The table lists the density of states near the Fermi level, mean nearest-neighbour distance and formation energy of 17 crystals that contain copper, calculated with PBEsol in VASP.

<table>
<tr><th>crystal</th><th>DOS within 0.2 eV of the Fermi level (states/eV per atom)</th><th>mean nearest-neighbour distance (Å)</th><th>formation energy (eV/atom)</th></tr>
<tr><td>Ta2Cu3 (P4/nmm)</td><td>0.743</td><td>2.58</td><td>0.09</td></tr>
<tr><td>In3Cu2Sn (Amm2)</td><td>0.372</td><td>2.81</td><td>0.06</td></tr>
<tr><td>CuAg5Sb2 (Pm)</td><td>0.242</td><td>2.85</td><td>0.05</td></tr>
<tr><td>Co3Ni4Cu (P3m1)</td><td>1.132</td><td>2.44</td><td>0.03</td></tr>
<tr><td>Al5Cu (Amm2)</td><td>0.401</td><td>2.72</td><td>0.02</td></tr>
<tr><td>GaCu (CsCl type)</td><td>0.352</td><td>2.59</td><td>0.00</td></tr>
<tr><td>Cu2HgPbTe4 (I-42m)</td><td>0.290</td><td>2.63</td><td>-0.07</td></tr>
<tr><td>Y3Cu2 (P6_3/m)</td><td>1.171</td><td>2.76</td><td>-0.08</td></tr>
<tr><td>Al2Cu5Ag (R-3m)</td><td>0.266</td><td>2.48</td><td>-0.13</td></tr>
<tr><td>CuGeAsSe (R3m)</td><td>0.167</td><td>2.36</td><td>-0.13</td></tr>
<tr><td>TlCu4Se3 (P4/mmm)</td><td>0.332</td><td>2.54</td><td>-0.17</td></tr>
<tr><td>CuIrGe2 (Pnnm)</td><td>0.359</td><td>2.50</td><td>-0.18</td></tr>
<tr><td>LaInCu2 (Heusler)</td><td>0.388</td><td>2.93</td><td>-0.27</td></tr>
<tr><td>Al4NiCu3 (R3)</td><td>0.253</td><td>2.45</td><td>-0.30</td></tr>
<tr><td>CdCu2GeO4 (I4mm)</td><td>0.374</td><td>2.01</td><td>-0.76</td></tr>
<tr><td>Al4CuPt2Ir (Cmmm)</td><td>0.356</td><td>2.60</td><td>-0.76</td></tr>
<tr><td>NiCuSn2O6 (R3)</td><td>0.415</td><td>2.04</td><td>-1.21</td></tr>
</table>

Between the formation energy and the density of states near the Fermi level of these crystals there is no clear connection. The density of states near the Fermi level ranges from 0.167 states/eV per atom for CuGeAsSe to 1.171 states/eV per atom for Y3Cu2.